Here we report calculated Debye temperature and heat capacity at 300 K for 15 crystals that contain hafnium. All values come from PET-OMAD-S calculations run in UPET.

```
crystal        structure  elastic Debye temperature (K)  isobaric heat capacity at 300 K (J/(K·mol of atoms))
HfV2B6              R-3m                            871                                                    16
Hf2TiB6             R-3m                            751                                                    16
HfSi2SnO8           Cmmm                            683                                                    17
ZrHfSi2O8          I-4m2                            635                                                    17
HfSiO4            I4_1/a                            598                                                    17
ZrHf2C2N            I4mm                            550                                                    19
Hf2NbC2N            I4mm                            547                                                    19
Hf3TiN4            Pm-3m                            533                                                    20
Hf4CN3             Pm-3m                            512                                                    20
HfC            rock salt                            503                                                    19
HfTa2C3           I4/mmm                            501                                                    19
HfO2              P2_1/c                            457                                                    19
HfSiS             P4/nmm                            426                                                    22
HfNiSi      half-Heusler                            395                                                    23
Hf4SiGe3S4         I-42m                            377                                                    23
```

As a rule, though not a strict one, the heat capacity at 300 K decreases as the Debye temperature increases. The trend does not hold for Hf3TiN4 and HfO2. Although the Debye temperature of Hf3TiN4 is higher (533 K versus 457 K), its heat capacity at 300 K (20 J/(K·mol of atoms)) is higher than that of HfO2 (19 J/(K·mol of atoms)). HfV2B6 has the highest Debye temperature in the table, at 871 K, and Hf4SiGe3S4 has the lowest Debye temperature, at 377 K.